Crystals of space group P-62m compared by density, volume per atom and Debye temperature

What follows is a table of density, volume per atom and Debye temperature for 9 crystals of space group P-62m, all of it calculated with PET-OMat-S in UPET 0.3.1.

```
crystal      density (g/cm³)  volume per atom (Å³)  elastic Debye temperature (K)
Zr3Co3SiGe2            7.523                  15.3                         425.38
Hf3As2S3               7.820                  20.7                         262.76
Ta3Nb2WC6             11.888                  11.5                         501.26
Fe6SiSn2               7.831                  14.1                         263.25
LiLaNi                 5.543                  20.4                         221.00
W6Si2Ge               15.006                  15.1                         264.96
Ti3Co3SiGe2            6.763                  13.5                         490.31
Hf3Co3SiGe2           10.947                  14.9                         367.20
Co9Rh2Ir              10.786                  11.9                         454.75
```

If I sort the table by Debye temperature, Ta3Nb2WC6 comes out on top at 501.26 K and LiLaNi at the bottom at 221.00 K. I see a general tendency for the Debye temperature to be lower when the volume per atom is larger. It is a tendency, not a law. Zr3Co3SiGe2 and Fe6SiSn2 break the pattern. With 15.3 Å³, Zr3Co3SiGe2 has the larger volume per atom (against 14.1 Å³ for Fe6SiSn2), while its Debye temperature of 425.38 K is higher than the 263.25 K of Fe6SiSn2. Here only one element changes, going down a group, and the Debye temperature drops at each step: Ti3Co3SiGe2 490.31 K, Zr3Co3SiGe2 425.38 K, Hf3Co3SiGe2 367.20 K. The 4 crystals that contain cobalt average 434.41 K in Debye temperature. The remaining ones average 302.65 K. The volume per atom barely separates Zr3Co3SiGe2 (15.3 Å³) from W6Si2Ge (15.1 Å³). The Debye temperature does, at 425.38 K against 264.96 K.